# A survey of net spin moment per atom, formation energy and density of states near the Fermi level in crystals that contain gold

Listed below are 7 crystals that contain gold together with their net spin moment per atom, formation energy and density of states near the Fermi level, as calculated with PBEsol in VASP 6.6.1.

| crystal | structure | net moment per atom (μB) | formation energy (eV/atom) | DOS within 0.2 eV of the Fermi level (states/eV per atom) |
|---|---|---|---|---|
| Mn2Co3Au3 | P-4m2 | 1.5 | 0.10 | 0.82 |
| Mn2Au3Rh3 | P-4m2 | 1.0 | -0.02 | 1.01 |
| Ni3Au2 | R-3m | 0.3 | 0.18 | 1.36 |
| Fe2Co3Au3 | P4mm | 1.3 | 0.12 | 0.78 |
| Eu2AuGe | Heusler | 3.4 | -0.75 | 3.24 |
| Ni3Au | Fm-3m | 0.4 | 0.15 | 1.37 |
| Mn2AgAuAs2 | P-4m2 | 1.2 | 0.13 | 0.46 |

There is a general tendency for the formation energy to be lower where the net spin moment per atom is larger. The tendency breaks down for Fe2Co3Au3 and Mn2Au3Rh3: Fe2Co3Au3 has the larger net spin moment per atom of the two (1.3 μB against 1.0 μB), yet its formation energy (0.12 eV/atom) is higher than that of Mn2Au3Rh3 (-0.02 eV/atom). In this set, no crystal exceeds Eu2AuGe in net spin moment per atom (3.4 μB), and none falls below Ni3Au2 (0.3 μB).